# Table of computed surface energy and mean nearest-neighbour distance for films with (110) faces that contain ruthenium

We report the surface energy and mean nearest-neighbour distance of 20 films with (110) faces that contain ruthenium. Every value results from a calculation with SevenNet-l3i5 in SevenNet 0.13.0.

```
crystal         crystal structure    film  surface energy (J/m²)  mean nearest-neighbour distance (Å)
CoNiRuGe6(110)               Imm2  13.1 Å                   0.75                               2.4180
Hf2NiRu(110)              Heusler   6.8 Å                   1.20                               2.6679
FeRu2Sn(110)              Heusler   4.3 Å                   1.32                               2.5963
ScRu(110)               CsCl type  13.6 Å                   1.53                               2.7063
TiAlNiRu(110)                P4mm   8.6 Å                   1.58                               2.5000
ScTaFeRu(110)                P4mm   8.7 Å                   1.59                               2.5005
Al2CuRu(110)               P4/mmm   6.4 Å                   1.67                               2.5439
CoRu2Sn(110)              Heusler   8.8 Å                   1.71                               2.6144
TiTaRu2(110)              Heusler   6.6 Å                   1.74                               2.6133
HfRu(110)               CsCl type  13.6 Å                   1.74                               2.7579
ZrRu(110)               CsCl type   9.1 Å                   1.76                               2.7838
Ta2NbRu3(110)              P4/mmm   6.5 Å                   1.83                               2.6263
CoCuRu2(110)                 Pmmm   6.3 Å                   1.92                               2.5516
NbAlRu2(110)              Heusler   6.6 Å                   2.28                               2.6034
TiCuRu2(110)               P4/mmm   8.7 Å                   2.29                               2.5438
CoNiRu2(110)                 Pmmm   6.3 Å                   2.33                               2.5407
NiRu(110)                  P4/mmm   5.4 Å                   2.34                               2.5896
PtRu2(110)                   C2/m  10.4 Å                   2.39                               2.5723
IrRu(110)                  P4/mmm   5.7 Å                   2.71                               2.7195
Ru(110)                       fcc   4.0 Å                   3.09                               2.5055
```

The mean nearest-neighbour distance ranges from 2.4180 Å for CoNiRuGe6(110) to 2.7838 Å for ZrRu(110). In this set, the surface energy does not follow the mean nearest-neighbour distance in any evident way. The surface energy separates FeRu2Sn(110) (1.32 J/m²) from NiRu(110) (2.34 J/m²), even though their mean nearest-neighbour distance nearly matches (2.5963 Å and 2.5896 Å).